The table lists the electron affinity, ionisation energy and minimum direct gap of 11 films that contain tellurium, which we calculate with HSE06 in VASP. A relaxation with PBE provides the crystal structures for these calculations.

```
crystal            crystal structure    film  electron affinity (eV)  ionisation energy (eV)  minimum direct gap (eV)
HgTe(110)                zinc blende  11.7 Å                   4.445                    5.35                    0.903
Hg3TeSeS(11-20)                 P3m1   8.9 Å                   4.440                    5.78                    1.341
GeSnTeSe(11-20)                  R3m  10.6 Å                   4.090                    4.98                    1.043
Sc2GeTe3Se(100)                 Imm2   8.7 Å                   3.870                    4.96                    1.097
Ge2Sb2Te5(010)                    Cm   6.1 Å                   3.839                    4.82                    0.993
SnPbTe2(11-20)                  R-3m   4.6 Å                   3.549                    4.94                    1.468
Zn3TeSeS(11-20)                 P3m1   8.2 Å                   3.372                    6.11                    2.733
ZnBe3Te2S2(11-20)                R3m   9.6 Å                   3.293                    5.88                    3.114
MgZn2Te3(11-20)                 P3m1   8.9 Å                   3.217                    5.98                    2.763
Mg2TeS(010)                       Cm   6.5 Å                   2.893                    6.15                    3.253
SrCaTeS(11-20)                   R3m  11.0 Å                   2.273                    4.71                    2.437
```

Crystals with a larger minimum direct gap mostly have a smaller electron affinity. Hg3TeSeS(11-20) and Ge2Sb2Te5(010) go against this tendency: Hg3TeSeS(11-20) has the larger minimum direct gap (1.341 eV against 0.993 eV), yet its electron affinity is larger, 4.440 eV against 3.839 eV. The mean electron affinity comes to 3.943 eV for the 4 crystals that contain selenium and to 3.358 eV for the others.